## Maximum shift of a host atom and outward shift of the neighbours of point defects in crystals that contain titanium

The table below contains 17 point defects in crystals that contain titanium. For each of them it gives the maximum shift of a host atom and outward shift of the neighbours, which were calculated with PET-OMAD-S using UPET 0.3.1.

| crystal | crystal structure | defect | max. shift of a host atom (Å) | mean outward shift of neighbours (Å) |
|---|---|---|---|---|
| TiSiC2 | R3m | Si-on-Ti antisite, −1% biaxial strain in the (0001) plane, cell of 64 atoms | 0.13 | -0.096 |
| Zr2TiPtSi4 | Pm | Ti-on-Zr antisite (site 2 of 2), cell of 32 atoms | 0.11 | -0.071 |
| TiZn3 | Cu3Au type | Ti vacancy, cell of 31 atoms | 0.06 | -0.057 |
| TiSiGe | C2/c | Ti vacancy, cell of 35 atoms | 0.17 | -0.038 |
| Zr4HfTiSi4 | P4/m | Zr vacancy, cell of 29 atoms | 0.10 | -0.035 |
| TiSi2 | Cmcm | Si vacancy (8-fold site), cell of 29 atoms | 0.12 | -0.029 |
| TiTaC2 | R-3m | Ti-on-Ta antisite, cell of 28 atoms | 0.02 | -0.019 |
| TiNbAl6 | C2/m | Al vacancy (next to 8 Al, 2 Nb and 2 Ti), cell of 23 atoms | 0.05 | -0.015 |
| TiTaRu2 | P4/mmm | Ru-on-Ta antisite, cell of 32 atoms | 0.20 | -0.014 |
| Ti2Si3Ge | C2 | Si vacancy (next to 2 Ge, 3 Si and 5 Ti), cell of 35 atoms | 0.08 | -0.013 |
| TiTa2Nb2N5 | I4/mmm | N vacancy (next to 2 Ta and 4 Ti), cell of 49 atoms | 0.06 | -0.012 |
| Ti2NO | R-3m | N vacancy, cell of 27 atoms | 0.05 | -0.009 |
| HfTiCN | P4/mmm | Hf vacancy, −1% biaxial strain in the (001) plane, cell of 31 atoms | 0.09 | 0.034 |
| TiN | I4/mmm | N vacancy, +3% biaxial strain in the (001) plane, cell of 31 atoms | 0.12 | 0.095 |
| Hf2Ti2C3N | R-3m | Ti vacancy, cell of 31 atoms | 0.12 | 0.096 |
| HfTi3C2N2 | Pmmm | Ti vacancy (next to 2 C and 4 N), cell of 31 atoms | 0.13 | 0.100 |
| LiTi2O4 | spinel | Ti vacancy, cell of 27 atoms | 0.26 | 0.185 |

There is no clear connection between the outward shift of the neighbours and the maximum shift of a host atom among these crystals. The largest outward shift of the neighbours in the table belongs to the Ti vacancy in LiTi2O4, at 0.185 Å. The smallest belongs to the Si-on-Ti antisite in TiSiC2, at -0.096 Å. The mean outward shift of the neighbours is -0.047 Å for the 6 crystals that contain silicon and 0.035 Å for all the others.